## Computed degree of spin polarisation near the Fermi level, density of states near the Fermi level and maximum atomic spin moment for crystals that contain molybdenum

We calculated the degree of spin polarisation near the Fermi level, density of states near the Fermi level and maximum atomic spin moment of 6 crystals that contain molybdenum with r2SCAN, using VASP, and collected the results in the table below. Unlike the other columns, the mean atomic mass needs no calculation. The formula gives it.

```
crystal            structure  mean atomic mass (u)  degree of spin polarisation (%)  DOS within 0.2 eV of the Fermi level (states/eV per atom)  max. spin moment of an atom (μB)
CoNiMo                  P3m1                 71.19                             30.9                                                        1.2                               1.7
RuMo               CsCl type                 98.51                             28.6                                                        1.2                               0.7
CoNiMo2                 P3m1                 77.38                             13.8                                                        0.9                               1.6
Sr2FeMoSe6             Fm-3m                 80.09                             20.7                                                        0.7                               3.5
Ag4Mo                   I4/m                105.49                              7.9                                                        0.5                               2.7
CsMoF3      cubic perovskite                 57.17                            100.0                                                        0.2                               3.5
```

As a rule, a higher density of states near the Fermi level comes with a smaller maximum atomic spin moment here, with some exceptions. The tendency does not hold for CoNiMo and CoNiMo2. With 1.2 states/eV per atom, CoNiMo has a higher density of states near the Fermi level than CoNiMo2 (0.9 states/eV per atom), while its maximum atomic spin moment, 1.7 μB, is larger than that of CoNiMo2 (1.6 μB).